## Computed lattice parameter a and product of resistivity and mean free path of crystals of space group Pm-3m that contain carbon

This table covers 6 crystals of space group Pm-3m that contain carbon. Its columns show the lattice parameter a and product of resistivity and mean free path. Each value is the result of a calculation with PBEsol, done in VASP 6.6.1.

| crystal | a (Å) | resistivity × mean free path (×10⁻¹⁶ Ω m²) |
|---|---|---|
| ZnFe3C | 3.7268 | 14.205 |
| GaNi3C | 3.7353 | 12.097 |
| Mn3ZnC | 3.7913 | 9.958 |
| Ti3AlC | 4.1412 | 15.913 |
| Ti3TlC | 4.2093 | 15.756 |
| La3TlC | 5.1624 | 21.609 |

The product of resistivity and mean free path and the lattice parameter a tend to rise together. Where the product of resistivity and mean free path is larger, the lattice parameter a is usually larger too. ZnFe3C and Mn3ZnC go against the trend. The product of resistivity and mean free path is 14.205 ×10⁻¹⁶ Ω m² for ZnFe3C and 9.958 ×10⁻¹⁶ Ω m² for Mn3ZnC. But the lattice parameter a is 3.7268 Å for ZnFe3C and 3.7913 Å for Mn3ZnC, so it is smaller for ZnFe3C. The lattice parameter a ranges from 3.7268 Å for ZnFe3C up to 5.1624 Å for La3TlC.